### Computed maximum gap near the Fermi level and outward shift of the neighbours for point defects in crystals that contain tellurium

The table lists 14 point defects in crystals that contain tellurium. For each crystal it gives the maximum gap near the Fermi level and outward shift of the neighbours. All values were calculated with PBEsol in the unnamed plane-wave code.

| crystal | crystal structure | defect | max. gap near the Fermi level (eV) | mean outward shift of neighbours (Å) |
|---|---|---|---|---|
| MgHgTeSe | R3m | Se vacancy, cell of 27 atoms | 0.6 | -0.14 |
| Pb3Te2S | I4/mmm | Pb vacancy (next to 4 S and 2 Te), cell of 29 atoms | 0.7 | 0.18 |
| WTe2 | – | W-on-Te antisite, sheet, cell of 36 atoms | 0.9 | 0.24 |
| PtSnTeSe2S | – | Se-on-Pt antisite, sheet, cell of 36 atoms | 1.0 | 0.15 |
| Zn3Te2Se | I-4m2 | Te-on-Se antisite, cell of 30 atoms | 1.1 | 0.14 |
| GaInTe2 | – | In vacancy, sheet, cell of 35 atoms | 0.3 | -0.29 |
| LiInTe2 | I-42d | In vacancy, cell of 31 atoms | 1.2 | -0.51 |
| MgAg2GeTe4 | I-42m | Mg-on-Ge antisite, cell of 32 atoms | 0.3 | 0.12 |
| Zn2Cd3TeS4 | I-4m2 | Te-on-Zn antisite, cell of 30 atoms | 0.7 | 0.34 |
| Bi3SbTe5Se | – | Se-on-Bi antisite (site 1 of 3), sheet, cell of 20 atoms | 0.4 | 0.01 |
| ZnCd2TeSe2 | Cm | Se vacancy (next to 2 Cd and 2 Zn), cell of 35 atoms | 1.0 | -0.04 |
| MgCdTe2 | R3m | Te vacancy (next to 1 Cd and 3 Mg), cell of 27 atoms | 1.6 | -0.36 |
| Te11Se | C2 | Se-on-Te antisite (site 1 of 6), cell of 36 atoms | 0.5 | -0.09 |
| Cd3Hg3Te4Se2 | Cm | Se vacancy (site 1 of 2), cell of 23 atoms | 0.3 | -0.04 |

Knowing the outward shift of the neighbours does not help to predict the maximum gap near the Fermi level for these crystals.